Computed elastic constant C11 and volume per atom across crystals that contain nitrogen

Here are 8 crystals that contain nitrogen with their elastic constant C11 and volume per atom, all calculated with SevenNet-0 in SevenNet.

| crystal | C11 (GPa) | volume per atom (Å³) |
|---|---|---|
| Ta2VN3 (P-6m2) | 532.36 | 10.5 |
| V6CN2 (P312) | 318.56 | 10.6 |
| Nb2Cr2CN (P4mm) | 341.85 | 11.3 |
| AlGa2N3 (P6_3mc) | 328.18 | 11.3 |
| Ta5NbN6 (P-6) | 353.17 | 11.6 |
| YGa2InN4 (P-42m) | 162.28 | 14.5 |
| Sc4InN5 (R3m) | 223.23 | 14.9 |
| GaIn5As2N4 (P31m) | 110.29 | 19.0 |

The volume per atom and the elastic constant C11 mostly run against each other. A larger volume per atom usually comes with a lower elastic constant C11. Ta5NbN6 and V6CN2 go against this: Ta5NbN6 has the larger volume per atom (11.6 Å³ against 10.6 Å³), yet its elastic constant C11 is higher, 353.17 GPa against 318.56 GPa. Ta2VN3 has an elastic constant C11 of 532.36 GPa and V6CN2 one of 318.56 GPa, although their volume per atom is almost the same (10.5 Å³ and 10.6 Å³).